### Films with (110) faces: density of states near the Fermi level, work function, mean nearest-neighbour distance and surface energy

The following table gives calculated density of states near the Fermi level, work function, mean nearest-neighbour distance and surface energy for 16 films with (110) faces. The calculations used PBEsol and were carried out with SIESTA 5.4.2.

| crystal | crystal structure | film | DOS within 0.2 eV of the Fermi level (states/eV per atom) | work function (eV) | mean nearest-neighbour distance (Å) | surface energy (J/m²) |
|---|---|---|---|---|---|---|
| LiMg(110) | CsCl type | 9.7 Å | 0.49 | 3.057 | 2.9546 | 0.782 |
| LiLu2Pt(110) | Heusler | 7.2 Å | 0.81 | 3.030 | 2.8699 | 1.353 |
| LiAg2Sn(110) | Heusler | 6.9 Å | 0.40 | 4.090 | 2.7620 | 0.942 |
| Li2AgSn(110) | F-43m | 4.7 Å | 0.40 | 3.711 | 2.7337 | 0.860 |
| PtSn4(110) | Ccce | 11.2 Å | 0.44 | 4.062 | 2.7300 | 0.817 |
| MgPd(110) | CsCl type | 6.8 Å | 0.37 | 3.884 | 2.6760 | 1.369 |
| Ti2ZnSi(110) | Pmmm | 6.8 Å | 1.16 | 4.013 | 2.6746 | 2.087 |
| ScInCu2(110) | Heusler | 4.5 Å | 0.68 | 3.883 | 2.6624 | 1.664 |
| AlRu(110) | CsCl type | 12.6 Å | 0.93 | 4.645 | 2.5743 | 2.696 |
| Li2InNi(110) | F-43m | 6.5 Å | 0.57 | 3.473 | 2.5614 | 1.157 |
| NbInNi2(110) | P4/mmm | 6.6 Å | 0.51 | 4.141 | 2.5412 | 1.639 |
| V(110) | bcc | 6.4 Å | 1.61 | 4.529 | 2.5056 | 2.825 |
| Ni(110) | fcc | 12.2 Å | 1.73 | 4.330 | 2.3951 | 3.046 |
| CoNiCu2(110) | Pmmm | 6.1 Å | 1.12 | 4.938 | 2.3926 | 2.328 |
| CdO(110) | rock salt | 6.6 Å | 0.21 | 4.818 | 2.2528 | 1.572 |
| ZrTiN2(110) | P4/mmm | 4.5 Å | 0.42 | 2.034 | 2.1178 | 1.647 |

The density of states near the Fermi level ranges from 0.21 states/eV per atom for CdO(110) to 1.73 states/eV per atom for Ni(110). Across the table, the density of states near the Fermi level mostly rises with the surface energy, though not in every case. One case that departs from this is CdO(110), whose surface energy of 1.572 J/m² exceeds the 0.782 J/m² of LiMg(110), while its density of states near the Fermi level of 0.21 states/eV per atom is lower than the 0.49 states/eV per atom of LiMg(110). Separating the 3 crystals that contain tin from the others gives mean values of the density of states near the Fermi level of 0.41 states/eV per atom and 0.82 states/eV per atom, respectively.